Here we collect the volume per atom and minimum direct gap of 10 crystals of space group Amm2. The values come from calculations with LDA, run in the unnamed plane-wave code.

```
crystal      volume per atom (Å³)  minimum direct gap (eV)
NaLaZr2O6                   13.53                    3.567
LiTaO3                      11.93                    3.480
NaTaO3                      12.01                    3.125
BaTiO3                      12.27                    2.205
BaSrTi2O6                   11.85                    2.191
La2I3F3                     27.44                    1.901
La2I3Br3                    32.11                    1.738
La2I3Cl3                    29.55                    1.727
TaPb2BiO6                   15.93                    1.593
Cs2Nb2I3Br3                 32.34                    0.855
```

The volume per atom is largest for Cs2Nb2I3Br3, at 32.34 Å³. It is smallest for BaSrTi2O6, at 11.85 Å³. The minimum direct gap and the volume per atom tend to move in opposite directions. A larger minimum direct gap usually goes with a smaller volume per atom. NaLaZr2O6 and BaSrTi2O6 go against this trend. NaLaZr2O6 has the larger minimum direct gap of the two, 3.567 eV against 2.191 eV. Yet its volume per atom is larger: 13.53 Å³ against 11.85 Å³.